Using UPET at the PET-OMAD-S level, we obtain the estimated Vickers hardness and elastic constant C11 for 16 crystals of space group I-4m2 that contain arsenic. The table below summarizes them. The formula of each crystal fixes its mean atomic mass, so this column is not a computed result.

```
crystal       estimated Vickers hardness (GPa)  mean atomic mass (u)  C11 (GPa)
Al3As2N                                   7.01                  40.8        169
AlB2As3                                   9.37                  45.6        186
Al2GaAs2N                                 6.89                  47.9        174
AlGa2As2N                                 6.30                  55.0        152
AlIn2AsN2                                 4.26                  59.9        150
Ga3As2N                                   6.95                  62.2        165
AlIn2AsP2                                 4.62                  65.6        115
Al3Sb2As                                  4.52                  66.6        100
Al3Ga2In2As7                              4.71                  69.6        111
In3AsN2                                   4.42                  74.6        131
Ga2InAs3                                  4.58                  79.8        107
Ga3SbAs2                                  5.12                  80.1        108
GaIn2As3                                  4.19                  87.4         99
AlIn2Sb2As                                3.66                  95.8         87
In3SbAs2                                  3.29                 102.7         83
In5Sb2As3                                 3.23                 104.2         80
```

- Crystals with a higher mean atomic mass mostly have a lower elastic constant C11.
- Compare In3AsN2 with Al3Sb2As. The mean atomic mass of In3AsN2 is higher (74.6 u against 66.6 u), while its elastic constant C11 is higher (131 GPa against 100 GPa).
- The elastic constant C11 spans a range from 80 GPa for In5Sb2As3 to 186 GPa for AlB2As3.
- If we separate the 5 crystals that contain antimony from the rest, their mean elastic constant C11 is 92 GPa, against 142 GPa for the remainder.

Whether every crystal considered here can be made lies beyond what such calculations show. A few exist only on paper.